## Table of band gaps for crystals of space group P3m1

This table holds band gaps for 8 crystals of space group P3m1. The values come from HSE03 calculations run in the unnamed plane-wave code. The crystal structures had been relaxed with r2SCAN before these calculations. The column for mean atomic mass is taken from the formula, not from the calculations.

| crystal | band gap (eV) | mean atomic mass (u) |
|---|---|---|
| Sc4AlBN6 | 2.79 | 25.1 |
| SiC2 | 1.99 | 17.4 |
| YSc4BN6 | 1.57 | 30.3 |
| HfSi5C6 | 1.56 | 32.6 |
| TiSi5C6 | 1.44 | 21.7 |
| ZrSi5C6 | 1.38 | 25.3 |
| LiInTe2 | 0.87 | 94.2 |
| AlGaAsN | 0.00 | 46.4 |

Crystals with a larger band gap mostly have a lower mean atomic mass. The tendency does not hold for YSc4BN6 and TiSi5C6. The band gap of YSc4BN6 is larger, at 1.57 eV against 1.44 eV, but its mean atomic mass is higher: 30.3 u against 21.7 u.

Replacing one element by its heavier group neighbours, as in TiSi5C6 1.44 eV, ZrSi5C6 1.38 eV, HfSi5C6 1.56 eV, moves the band gap in both directions. Of all entries, Sc4AlBN6 has the largest band gap (2.79 eV) and AlGaAsN the smallest band gap (0.00 eV).